## Table of band gap and mean nearest-neighbour distance for crystals of space group P-4m2

For 15 crystals of space group P-4m2, the band gap and mean nearest-neighbour distance were calculated with AM05, using SIESTA. The table collects the results.

| crystal | band gap (eV) | mean nearest-neighbour distance (Å) |
|---|---|---|
| GaAlP2 | 1.5 | 2.374 |
| Hf2SiGeO8 | 4.9 | 1.732 |
| In4AsP3 | 0.4 | 2.579 |
| Zr3HfO8 | 4.0 | 2.072 |
| GaAlAs2 | 1.1 | 2.467 |
| HfTiO4 | 2.4 | 1.977 |
| Zr2SiGeO8 | 5.0 | 1.738 |
| ZnCdTe2 | 0.9 | 2.722 |
| ScInN2 | 1.3 | 2.116 |
| GaBP2 | 0.3 | 2.114 |
| SiGe2Pb | 0.0 | 2.528 |
| Hg2SeS | 0.0 | 2.610 |
| GaAlN2 | 2.9 | 1.913 |
| GaInP2 | 1.0 | 2.433 |
| GaInSb2 | 0.0 | 2.727 |

As a rule, though not without exceptions, a larger mean nearest-neighbour distance goes with a smaller band gap in this table. The tendency does not hold for GaAlAs2 and GaBP2. The mean nearest-neighbour distance of GaAlAs2 is larger (2.467 Å against 2.114 Å), but its band gap is larger (1.1 eV against 0.3 eV). The trend also fails for ZnCdTe2 relative to SiGe2Pb. Although its mean nearest-neighbour distance is larger (2.722 Å versus 2.528 Å), ZnCdTe2 has a band gap of 0.9 eV, which is larger than the 0.0 eV of SiGe2Pb. The largest mean nearest-neighbour distance belongs to GaInSb2 (2.727 Å), the smallest mean nearest-neighbour distance to Hf2SiGeO8 (1.732 Å). The mean nearest-neighbour distance grows step by step along GaAlN2 1.913 Å, GaAlP2 2.374 Å, GaAlAs2 2.467 Å, where a single element moves down its group.